**Maximum zone-centre phonon frequency without LO shift, volume per atom and density of states near the Fermi level for a set of crystals of three elements**

Below are 17 crystals of three elements with their maximum zone-centre phonon frequency without LO shift, volume per atom and density of states near the Fermi level. The values come from PBEsol calculations run in VASP 6.6.1. Unlike the other columns, the mean atomic mass needs no calculation. The formula fixes it.

```
crystal      structure  max. phonon at Γ, no LO shift (cm⁻¹)  volume per atom (Å³)  mean atomic mass (u)  DOS within 0.2 eV of the Fermi level (states/eV per atom)
Si6SnC             R3m                                 568.2                  18.6                    37                                                      0.112
CoAgSn2          P-3m1                                 226.3                  19.1                   101                                                      0.646
BaLi2Ga2        I4/mmm                                 315.7                  23.2                    58                                                      0.392
ZrSiC2            Pmm2                                1104.4                  12.4                    36                                                      0.403
Sc3MoN           Pm-3m                                 457.7                  16.4                    49                                                      1.030
TaSiC2             R3m                                 718.9                  12.2                    58                                                      0.385
Li2CuSb       P6_3/mmc                                 392.8                  17.6                    50                                                      0.084
ZnNiTe2          P-3m1                                 180.2                  20.1                    95                                                      0.580
HgPbTe2           R-3m                                 108.1                  30.1                   166                                                      0.353
InNiSb    half-Heusler                                 163.1                  19.7                    98                                                      0.368
ZnAgPt2           Pmmm                                 203.4                  14.9                   141                                                      0.346
Mn2AlAu           Pmmm                                 304.4                  14.1                    83                                                      0.812
GaBAs2            R-3m                                 272.9                  15.5                    58                                                      0.355
LaFeSi          P4/nmm                                 390.8                  19.2                    74                                                      0.886
YPdSn     half-Heusler                                 169.1                  23.4                   105                                                      1.168
CuAuGe2          P-3m1                                 234.8                  17.0                   101                                                      0.331
Li2InCd        Heusler                                 326.1                  17.8                    60                                                      0.281
```

At one end of the maximum zone-centre phonon frequency without LO shift column stands ZrSiC2 with 1104.4 cm⁻¹. At the other end stands HgPbTe2 with 108.1 cm⁻¹. Where the mean atomic mass is higher, the maximum zone-centre phonon frequency without LO shift is mostly lower. ZnAgPt2 and InNiSb go against this. Although ZnAgPt2 has the higher mean atomic mass of the two (141 u and 98 u), its maximum zone-centre phonon frequency without LO shift of 203.4 cm⁻¹ is higher than the 163.1 cm⁻¹ of InNiSb. Splitting the table helps here. The 3 crystals that contain carbon have a mean maximum zone-centre phonon frequency without LO shift of 797.2 cm⁻¹, the others one of 267.5 cm⁻¹.